Results for crystals that contain bromine: density, band gap, formation energy and volume per atom

Below are calculated density, band gap, formation energy and volume per atom for 7 crystals that contain bromine. The values come from rVV10 calculations run in the unnamed code.

| crystal | density (g/cm³) | band gap (eV) | formation energy (eV/atom) | volume per atom (Å³) |
|---|---|---|---|---|
| TcBrN (P-6m2) | 7.14 | 0.000 | 0.38 | 14.880 |
| ZrPtP2Br2 (Pm) | 6.06 | 0.000 | -0.63 | 23.206 |
| ZrPtAs2Br2 (Pm) | 6.88 | 0.000 | -0.74 | 23.960 |
| ZrPtSb2Br2 (Pm) | 7.01 | 0.000 | -0.63 | 27.210 |
| LuSBr (Pmmn) | 5.68 | 2.655 | -2.16 | 27.951 |
| PaBr3O (C2/m) | 5.57 | 1.650 | -2.38 | 29.034 |
| BiTeBr (P6_3mc) | 6.44 | 0.927 | -0.62 | 35.788 |

The largest volume per atom belongs to BiTeBr and the smallest volume per atom to TcBrN. Crystals with a larger band gap tend to have a larger volume per atom as well. LuSBr has a larger band gap than BiTeBr, 2.655 eV against 0.927 eV, but a smaller volume per atom, 27.951 Å³ against 35.788 Å³. This runs against the trend. ZrPtP2Br2 23.206 Å³, ZrPtAs2Br2 23.960 Å³, ZrPtSb2Br2 27.210 Å³: with one element moving down its group, the volume per atom grows at every step. Whether every crystal here can be synthesised is not established by the calculations, and some are purely hypothetical.